Using GPAW 26.7.0 and HSE06@PBE, we determined the band gaps of 8 crystals of space group R3m. The table summarizes these results. The geometries were taken from an earlier relaxation with r2SCAN. Unlike the other columns, the mean atomic mass was derived from the formula rather than calculated.

\begin{tabular}{lrr}
\hline
crystal & mean atomic mass (u) & band gap (eV) \\
\hline
LiCNO & 12 & 6.260 \\
KYBr2Cl2 & 60 & 5.564 \\
NaNbO3 & 33 & 4.223 \\
ZrSiC2 & 36 & 1.810 \\
Zn3CdTeSe3 & 84 & 1.674 \\
SiGe3 & 61 & 0.925 \\
SrZrO2 & 53 & 0.899 \\
GeSnTeS & 88 & 0.663 \\
\hline
\end{tabular}

A larger band gap was, as a rule, accompanied by a lower mean atomic mass. Against this tendency, the band gap of KYBr2Cl2 (5.564 eV) exceeded that of ZrSiC2 (1.810 eV), while the mean atomic mass of KYBr2Cl2, at 60 u, was higher than that of ZrSiC2, at 36 u. Of the crystals listed, LiCNO had the largest band gap (6.260 eV) and GeSnTeS the smallest (0.663 eV).